## Formation energy and maximum atomic spin moment of crystals that contain copper

For each of 8 crystals that contain copper, the table gives formation energy and maximum atomic spin moment. These are PBEsol results obtained with GPAW 26.7.0.

| crystal | formation energy (eV/atom) | max. spin moment of an atom (μB) |
|---|---|---|
| CrFeCoCu (F-43m) | 0.337 | 2.5 |
| FeCu2Mo (Pmmm) | 0.252 | 1.9 |
| MnInNiCu (P4/mmm) | 0.005 | 3.4 |
| Fe3Cu3Se4 (Cm) | 0.005 | 2.2 |
| Cu2SeO (P-6m2) | -0.061 | 0.1 |
| CuRhF8 (Imm2) | -1.233 | 1.1 |
| ZnCu3F8 (Cmmm) | -1.646 | 0.7 |
| AlCuSnO4 (Imma) | -1.679 | 0.3 |

As a tendency, maximum atomic spin moment is larger in crystals whose formation energy is higher. One exception: Cu2SeO, with formation energy -0.061 eV/atom, has a maximum atomic spin moment of 0.1 μB, while ZnCu3F8, with formation energy -1.646 eV/atom, has 0.7 μB. So Cu2SeO has the higher formation energy but its maximum atomic spin moment is smaller. The 3 crystals that contain iron have a mean formation energy of 0.198 eV/atom, the others one of -0.923 eV/atom. The formation energy of CrFeCoCu, 0.337 eV/atom, is the highest in the table. That of AlCuSnO4, -1.679 eV/atom, is the lowest.